Calculated values of electronic permittivity, birefringence and band gap follow for 13 crystals that contain chlorine. Method: PBEsol. Program: Quantum ESPRESSO. Before these calculations, the structures were relaxed with PBE. The mean atomic mass is not a calculated result. It follows from the formula.

```
crystal           structure  electronic relative permittivity  mean atomic mass (u)  birefringence, extraordinary less ordinary index  band gap (eV)
KCl               rock salt                               2.3                    37                                            0.0000            4.9
KClO3                   R3m                               2.3                    25                                           -0.1181            5.2
CsRbICl                P4mm                               2.5                    95                                           -0.0133            4.0
NaCl              rock salt                               2.5                    29                                            0.0000            4.8
Rb3BrCl2              P-3m1                               2.7                    68                                            0.0000            4.3
CsCaCl3    cubic perovskite                               2.7                    56                                            0.0000            5.1
CsCaBrCl2            P4/mmm                               2.8                    65                                            0.0136            4.7
Cs3BrCl2              P-3m1                               2.8                    92                                           -0.0030            4.5
CsRbPtCl6             F-43m                               3.0                    70                                            0.0000            1.9
Rb2PtCl6              Fm-3m                               3.1                    64                                            0.0000            1.8
BaBrCl               P4/nmm                               3.4                    84                                            0.0215            4.3
CdHClO               P6_3mc                               3.6                    41                                           -0.1286            2.3
TlCl              rock salt                               4.1                   120                                            0.0000            2.4
```

Crystals with a higher electronic permittivity mostly have a smaller band gap. The trend fails for CsCaBrCl2 and CsRbICl. Of the two, CsCaBrCl2 has the higher electronic permittivity, at 2.8 against 2.5. Yet its band gap of 4.7 eV is larger than the 4.0 eV of CsRbICl.